Band gap, electron affinity and mean nearest-neighbour distance of sheets that contain germanium

The band gap, electron affinity and mean nearest-neighbour distance shown here for 10 sheets that contain germanium are calculated values. GPAW was used, with PBE as the method.

```json
[
  {"crystal": "GaGeBiSe4", "band gap (eV)": 0.57, "electron affinity (eV)": 4.8, "mean nearest-neighbour distance (Å)": 2.637},
  {"crystal": "SiGeSn2Se2S6", "band gap (eV)": 0.58, "electron affinity (eV)": 5.7, "mean nearest-neighbour distance (Å)": 2.444},
  {"crystal": "GaGeTe", "band gap (eV)": 0.76, "electron affinity (eV)": 4.3, "mean nearest-neighbour distance (Å)": 2.550},
  {"crystal": "GeBiSbTe2Se2", "band gap (eV)": 0.89, "electron affinity (eV)": 4.7, "mean nearest-neighbour distance (Å)": 2.913},
  {"crystal": "Ge6Te5S", "band gap (eV)": 0.96, "electron affinity (eV)": 3.4, "mean nearest-neighbour distance (Å)": 2.641},
  {"crystal": "Y2Ge2S5", "band gap (eV)": 1.08, "electron affinity (eV)": 5.6, "mean nearest-neighbour distance (Å)": 2.691},
  {"crystal": "GePbS2", "band gap (eV)": 1.41, "electron affinity (eV)": 3.1, "mean nearest-neighbour distance (Å)": 2.522},
  {"crystal": "GeI2", "band gap (eV)": 2.12, "electron affinity (eV)": 3.9, "mean nearest-neighbour distance (Å)": 3.034},
  {"crystal": "GeSiC2", "band gap (eV)": 2.29, "electron affinity (eV)": 2.6, "mean nearest-neighbour distance (Å)": 1.811},
  {"crystal": "Si3GeC4", "band gap (eV)": 2.38, "electron affinity (eV)": 2.6, "mean nearest-neighbour distance (Å)": 1.801}
]
```

Crystals with a larger band gap tend to have a smaller electron affinity. Y2Ge2S5 and GaGeTe go against this. Although the band gap of Y2Ge2S5 (1.08 eV) is larger than that of GaGeTe (0.76 eV), a larger electron affinity is obtained for Y2Ge2S5: 5.6 eV against 4.3 eV. For Si3GeC4, a band gap of 2.38 eV is calculated, which is the largest in the table. The smallest band gap is that of GaGeBiSe4, 0.57 eV. Averaged over the 3 crystals that contain selenium, the band gap is 0.68 eV. For the remaining crystals, the average is 1.57 eV.